Calculated net spin moment per atom and formation energy are given for 14 crystals of three elements, using PBE as implemented in VASP 6.6.1. The formula alone determines the mean atomic mass listed in the table.

```
crystal    structure  net moment per atom (μB)  mean atomic mass (u)  formation energy (eV/atom)
V4NiSn        P4/mcc                     0.137                 63.53                        0.20
CoCu2Ag3        P4mm                     0.258                 84.94                        0.16
NaCr2Pd3        Imma                     0.000                 74.37                        0.15
Cr4Fe2C        Fd-3m                     0.316                 47.38                        0.04
Lu2YFe          Pnma                     0.000                123.67                       −0.04
Hf9FeMo4    P6_3/mmc                     0.000                146.15                       −0.14
SrIn3Ni3        Pmmn                     0.000                 86.88                       −0.19
Lu2Co21B6      Fm-3m                     0.747                 56.98                       −0.23
LiLa2Ni2      P4/mbm                     0.000                 80.43                       −0.24
Fe5CoSi5        C2/m                     0.512                 43.51                       −0.39
Ta5VB4         P-3m1                     0.000                 99.89                       −0.43
HfCo3P2       P6/mmm                     0.155                 69.54                       −0.69
ZrNiAs          Pnma                     0.000                 74.95                       −0.90
Zr9Co2P4      P4/mbm                     0.001                 70.85                       −0.98
```

We see no systematic dependence of formation energy on net spin moment per atom here. Across the set, formation energy spans −0.98 eV/atom (Zr9Co2P4) to 0.20 eV/atom (V4NiSn).